## Table of lattice parameter a and density for crystals of the WC type

Listed below are 7 crystals of the WC type with their lattice parameter a and density. The values were calculated in Quantum ESPRESSO 7.5 at the PBE+D2 level. No calculation was needed for the mean atomic mass, which followed from the formula.

| crystal | mean atomic mass (u) | a (Å) | density (g/cm³) |
|---|---|---|---|
| MoP | 63 | 3.232 | 7.33 |
| MoN | 55 | 2.850 | 9.20 |
| LiPd | 57 | 2.764 | 7.08 |
| FePd | 81 | 2.691 | 10.03 |
| CoAg | 83 | 2.684 | 9.85 |
| NiPd | 83 | 2.673 | 10.68 |
| CoPd | 83 | 2.665 | 10.67 |

Crystals with a higher mean atomic mass mostly had a smaller lattice parameter a. One counterexample was MoP, whose mean atomic mass of 63 u was higher than that of MoN, at 55 u. Its lattice parameter a, 3.232 Å, was nevertheless larger than the 2.850 Å found for MoN. The calculated lattice parameter a was largest for MoP (3.232 Å) and smallest for CoPd (2.665 Å).